Electron affinity and minimum direct gap for a set of films with (010) faces

The table lists the electron affinity and minimum direct gap of 13 films with (010) faces, calculated with PBE+D3 in SIESTA. The geometry of each crystal was taken from a previous relaxation with PBE.

| crystal | crystal structure | film | electron affinity (eV) | minimum direct gap (eV) |
|---|---|---|---|---|
| Cs2BrCl(010) | C2/m | 12.8 Å | 0.90 | 4.048 |
| GaAlN2(010) | Cm | 6.3 Å | 3.50 | 2.269 |
| ZnCdHgS3(010) | Cm | 4.1 Å | 3.52 | 2.244 |
| Al2AsP(010) | Cm | 4.0 Å | 3.53 | 2.213 |
| Mg4CdO5(010) | Immm | 8.8 Å | 2.69 | 2.184 |
| AlInO3(010) | Cc | 12.3 Å | 4.42 | 2.056 |
| GaAlP2(010) | Pmc2_1 | 6.7 Å | 3.84 | 1.944 |
| Zn2Cd3TeSe4(010) | Cm | 6.5 Å | 3.72 | 1.771 |
| Ca2PbO4(010) | Pbam | 14.9 Å | 3.41 | 1.679 |
| AlGa3S6(010) | Cm | 3.7 Å | 4.07 | 1.384 |
| Cd3TeSeS(010) | Imm2 | 8.8 Å | 4.10 | 1.333 |
| AlGaInAs3(010) | Cm | 6.2 Å | 4.55 | 0.919 |
| Au2S3(010) | Fdd2 | 7.2 Å | 4.84 | 0.553 |

- Crystals with a larger electron affinity tend to have a smaller minimum direct gap, though not without exception.
- Not every pair follows the tendency. Al2AsP(010) has the larger electron affinity (3.53 eV, compared with 3.41 eV for Ca2PbO4(010)), yet its minimum direct gap is larger (2.213 eV, compared with 1.679 eV).
- No crystal in the table has a minimum direct gap above that of Cs2BrCl(010), which is 4.048 eV, and none has one below that of Au2S3(010), which is 0.553 eV.